**Computed effective electron mass and effective hole mass for a set of crystals of space group Pm that contain arsenic**

We begin with a table of 14 crystals of space group Pm that contain arsenic and their effective electron mass and effective hole mass. The values come from calculations with PBEsol, carried out in VASP 6.6.1.

| crystal | electron mass (mₑ) | hole mass (mₑ) |
|---|---|---|
| AlGa5As6 | 0.04 | 0.09 |
| Ga5InAs4P2 | 0.04 | 0.10 |
| Al5Ga2In3As10 | 0.05 | 0.13 |
| Ga2In2AsP3 | 0.06 | 0.14 |
| Al3Ga2InAs6 | 0.06 | 0.16 |
| Al5Ga2InSb2As6 | 0.07 | 0.29 |
| Ga6SbAsP4 | 0.08 | 0.16 |
| Al2GaIn2As2P3 | 0.11 | 0.21 |
| Al3InSb2As2 | 0.11 | 0.17 |
| Al5InSbAs5 | 0.12 | 0.20 |
| Al3Ga3Sb2As2P2 | 0.15 | 0.18 |
| Al5InAs5P | 0.31 | 0.23 |
| Al2In2AsP3 | 0.32 | 0.21 |
| Al2BAsN4 | 1.10 | 1.14 |

There is a tendency in the table for the effective electron mass to be larger where the effective hole mass is larger. The tendency is not without exceptions. Compare Al5Ga2InSb2As6 with Al3Ga3Sb2As2P2: the effective hole mass of Al5Ga2InSb2As6, 0.29 mₑ, is larger than the 0.18 mₑ of Al3Ga3Sb2As2P2, and yet the effective electron mass of Al5Ga2InSb2As6, 0.07 mₑ, is smaller than that of Al3Ga3Sb2As2P2, 0.15 mₑ. The effective hole mass of Al2BAsN4, 1.14 mₑ, is the largest in the table, while that of AlGa5As6, 0.09 mₑ, is the smallest.